**Crystals of four elements: maximum zone-centre phonon frequency without LO shift, mean nearest-neighbour distance and elastic constant C12**

Calculations with PET-OMat-S in UPET 0.3.1 gave the maximum zone-centre phonon frequency without LO shift, mean nearest-neighbour distance and elastic constant C12 of 16 crystals of four elements, which are listed here.

| crystal | max. phonon at Γ, no LO shift (cm⁻¹) | mean nearest-neighbour distance (Å) | C12 (GPa) |
|---|---|---|---|
| GdYPt2Pb2 (R3m) | 132.7 | 2.920 | 68.72 |
| Zn3PtTeSe3 (P4/mmm) | 168.2 | 2.719 | 47.40 |
| CrCdTeSe (R3m) | 184.6 | 2.641 | 36.97 |
| Hg4TeSe2S (P4/mmm) | 190.8 | 2.770 | 35.73 |
| LaCoAuGe2 (I-4m2) | 213.8 | 2.691 | 58.39 |
| Ga2FePt4Re (R-3m) | 242.6 | 2.609 | 206.95 |
| Zn2HgSe2S (I-4m2) | 263.5 | 2.478 | 26.36 |
| TiNbAl2Cu4 (P4/mmm) | 310.6 | 2.607 | 64.48 |
| Al4Ni2AgRh (P4/mmm) | 327.6 | 2.580 | 68.53 |
| MgTiSb2S6 (R3) | 334.4 | 2.492 | 36.96 |
| Li2Cu2WS4 (I-42m) | 470.0 | 2.348 | 33.25 |
| HfPdRuSi2 (I-4m2) | 547.5 | 2.482 | 154.97 |
| BeAl2SiP4 (I-42m) | 549.0 | 2.263 | 56.00 |
| Hf2TiVN4 (I4/mmm) | 617.6 | 2.185 | 107.75 |
| FeCuGe2O6 (R3) | 638.1 | 1.927 | 158.20 |
| Li2ZrWO6 (R3) | 853.5 | 1.974 | 54.00 |

Across the table, the mean nearest-neighbour distance generally falls as the maximum zone-centre phonon frequency without LO shift rises. The tendency does not hold for Al4Ni2AgRh and Zn2HgSe2S. The maximum zone-centre phonon frequency without LO shift of Al4Ni2AgRh is higher, 327.6 cm⁻¹ against 263.5 cm⁻¹, but its mean nearest-neighbour distance, 2.580 Å, is larger than that of Zn2HgSe2S, 2.478 Å.